# Crystals of space group P1: effective hole mass and volume per atom from calculation

Listed here are 20 crystals of space group P1 together with their effective hole mass and volume per atom, which were obtained from r2SCAN calculations in the unnamed plane-wave code. As for the mean atomic mass, it is fixed by the formula and does not depend on the calculations.

| crystal | hole mass (mₑ) | mean atomic mass (u) | volume per atom (Å³) |
|---|---|---|---|
| AlGa2In3As6 | 0.11 | 80.03 | 25.5 |
| ZnCdSn2As2P2 | 0.15 | 78.38 | 25.4 |
| Al2GaInSbAs3 | 0.17 | 73.13 | 25.7 |
| ZnAg2GeTe2Se2 | 0.17 | 95.86 | 27.6 |
| Al2In4SbAs3P2 | 0.19 | 76.81 | 26.5 |
| GaInAg2TeSe3 | 0.21 | 95.60 | 27.9 |
| Ga2CuAgTe2SeS | 0.24 | 84.64 | 25.1 |
| Al3Ga2In3As2P6 | 0.32 | 56.28 | 22.9 |
| Al5InSbAs3P2 | 0.32 | 54.85 | 23.9 |
| Hf3TiSe8 | 0.34 | 101.26 | 22.8 |
| AlInCu2SeS3 | 0.55 | 55.51 | 20.5 |
| Zn2HgS3 | 0.59 | 71.25 | 19.6 |
| AlGaIn2SeS5 | 0.69 | 56.56 | 20.5 |
| AlGaIn2Se3S3 | 0.69 | 65.94 | 21.7 |
| TaNb5O15 | 2.01 | 42.16 | 12.8 |
| TaNbO5 | 2.04 | 50.55 | 12.8 |
| Ta5NbO15 | 2.22 | 58.94 | 12.8 |
| Ba3SrMo4O16 | 3.32 | 47.47 | 16.2 |
| ScAlGa2O6 | 3.89 | 30.74 | 10.8 |
| Ta3VO10 | 4.02 | 53.84 | 11.5 |

Across the table, the volume per atom ranges from 10.8 Å³ for ScAlGa2O6 to 27.9 Å³ for GaInAg2TeSe3. There is a general tendency for the volume per atom to be smaller where the effective hole mass is larger.

One deviation concerns GaInAg2TeSe3 and AlGa2In3As6, where the effective hole mass is larger for GaInAg2TeSe3 (0.21 mₑ, compared with 0.11 mₑ for AlGa2In3As6) but the volume per atom of GaInAg2TeSe3 (27.9 Å³) is larger than that of AlGa2In3As6 (25.5 Å³). Likewise, Al2In4SbAs3P2 shows the larger effective hole mass when compared with ZnCdSn2As2P2 (0.19 mₑ and 0.15 mₑ, respectively), but its volume per atom is larger (26.5 Å³ against 25.4 Å³). Averaged over the 6 entries that contain oxygen, the volume per atom is 12.8 Å³, whereas the remaining crystals average 24.0 Å³. These calculations do not establish that all of the crystals can be made, and some of them exist only on paper.